Calculated band gap and Debye temperature of crystals of space group Cm that contain arsenic

Calculated with PBE in VASP, the band gap and Debye temperature of 9 crystals of space group Cm that contain arsenic are set out below.

| crystal | band gap (eV) | elastic Debye temperature (K) |
|---|---|---|
| AlIn4As5 | 0.00 | 253.92 |
| In3AsPN | 0.00 | 279.39 |
| Ga4SbAsP2 | 0.00 | 338.33 |
| GaIn5As6 | 0.00 | 243.09 |
| Al2InSb2As | 0.38 | 264.12 |
| AlIn2As2P | 0.46 | 291.98 |
| Al3GaSbAs2P | 0.55 | 357.70 |
| Al4Sb2AsP | 0.94 | 344.92 |
| Al4SbAs2P | 0.94 | 375.12 |

Crystals with a higher Debye temperature tend to have a larger band gap as well. Compare Ga4SbAsP2 with Al2InSb2As: the Debye temperature is 338.33 K for Ga4SbAsP2 and 264.12 K for Al2InSb2As, so higher for Ga4SbAsP2, whereas the band gap of Ga4SbAsP2, 0.00 eV, is smaller than that of Al2InSb2As, 0.38 eV. The Debye temperature ranges from 243.09 K for GaIn5As6 to 375.12 K for Al4SbAs2P. As is usual for PBE, the band gaps given here are likely to be smaller than those measured.